# Computed gap between filled and empty levels and maximum shift of a host atom for point defects in crystals that contain aluminium

For each of 6 point defects in crystals that contain aluminium, the table shows the gap between filled and empty levels and maximum shift of a host atom. These are calculated values (PBEsol, the unnamed code).

```
crystal     crystal structure                                     defect  gap between filled and empty levels (eV)  max. shift of a host atom (Å)
Li3AlGa2O6                 Cm  O vacancy (site 2 of 4), cell of 35 atoms                                      1.65                          0.347
AlIn2AsP2                  Cm        In-on-Al antisite, cell of 36 atoms                                      0.84                          0.149
Mg2Al3GaO8                 Cm  O vacancy (site 6 of 6), cell of 55 atoms                                      2.31                          0.098
Sc2AlGaN4                 I-4               Al vacancy, cell of 31 atoms                                      0.00                          0.505
AlGaInSb3                  Cm               Ga vacancy, cell of 35 atoms                                      0.00                          0.514
AlIn6Sb7                   R3          Sb interstitial, cell of 43 atoms                                      0.00                          1.512
```

On the whole, the maximum shift of a host atom drops as the gap between filled and empty levels rises, though not in every case. The O vacancy in Li3AlGa2O6 and the In-on-Al antisite in AlIn2AsP2 run the other way. The gap between filled and empty levels of the O vacancy in Li3AlGa2O6, at 1.65 eV, is larger than the 0.84 eV of the In-on-Al antisite in AlIn2AsP2, yet the maximum shift of a host atom of the O vacancy in Li3AlGa2O6 is larger, at 0.347 Å against 0.149 Å.